Using UPET 0.3.1 and PET-OMAD-S, the elastic constant C11, elastic constant C13, volume per atom and formation energy were calculated for 14 crystals that contain silicon, as listed in the table below.

| crystal | structure | C11 (GPa) | C13 (GPa) | volume per atom (Å³) | formation energy (eV/atom) |
|---|---|---|---|---|---|
| SiSnPb2 | P3m1 | 60 | 22 | 33.709 | 0.33 |
| La6MgSi | P4/mmm | 53 | 28 | 29.477 | -0.28 |
| Si3Sn5 | P3m1 | 77 | 33 | 28.623 | 0.15 |
| Si5Ge2Sn3 | R3m | 94 | 43 | 24.392 | 0.12 |
| LaAg3Si2 | P6/mmm | 117 | 72 | 18.946 | -0.20 |
| Si4Ge3Sn2C3 | P3m1 | 173 | 52 | 17.322 | 0.40 |
| Si2GeSn2C3 | R3m | 233 | 24 | 15.524 | 0.37 |
| TaNbSiC | R3m | 245 | 168 | 13.819 | -0.51 |
| W3Si4 | I4/mmm | 352 | 136 | 13.679 | -0.37 |
| W2SiC | P-6m2 | 429 | 196 | 12.344 | -0.12 |
| TaSi2C3 | I-4m2 | 383 | 151 | 11.596 | 0.02 |
| WSiC2 | P3m1 | 339 | 161 | 11.518 | 0.32 |
| GeSiC2 | P-4m2 | 432 | 123 | 11.092 | 0.06 |
| Si5SnN8 | I-4 | 323 | 188 | 10.466 | -0.88 |

The volume per atom mostly falls as the elastic constant C13 rises. TaNbSiC does not fit this tendency. Its elastic constant C13 is higher than that of GeSiC2 (168 GPa against 123 GPa), yet its volume per atom is larger (13.819 Å³ against 11.092 Å³).